**Point defects in crystals that contain magnesium: calculated maximum gap near the Fermi level and maximum atomic spin moment**

Using VASP with optB86b-vdW, I obtained maximum gap near the Fermi level and maximum atomic spin moment for 6 point defects in crystals that contain magnesium. These are listed in the table. The geometries had been relaxed with r2SCAN before I ran these calculations.

| crystal | crystal structure | defect | max. gap near the Fermi level (eV) | max. spin moment of an atom (μB) |
|---|---|---|---|---|
| La2MgGeO6 | R-3 | In-doped, cell of 40 atoms | 4.302 | 0.056 |
| Mg2HfGeO6 | R3 | Ga-doped, cell of 40 atoms | 4.080 | 0.086 |
| Mg2SiO4 | P-3m1 | 25% In | 3.752 | 0.207 |
| MgS | P3m1 | Mg vacancy (site 3 of 8), cell of 63 atoms | 2.672 | 0.349 |
| MgCN2 | P6_3/mmc | Au-doped, cell of 72 atoms | 1.948 | 0.384 |
| MgGeP2 | I-42d | Bi-doped, cell of 40 atoms | 0.559 | 0.201 |

The largest maximum gap near the Fermi level in the table belongs to In-doped La2MgGeO6 (4.302 eV), the smallest to Bi-doped MgGeP2 (0.559 eV). As a rule, the maximum gap near the Fermi level is smaller where the maximum atomic spin moment is larger, though not in every case. This does not hold for the Mg vacancy in MgS and Bi-doped MgGeP2. Although the Mg vacancy in MgS has the larger maximum atomic spin moment (0.349 μB against 0.201 μB), its maximum gap near the Fermi level of 2.672 eV is larger than that of Bi-doped MgGeP2, 0.559 eV. The 3 crystals that contain oxygen have a mean maximum gap near the Fermi level of 4.045 eV. The others have a mean of 1.726 eV.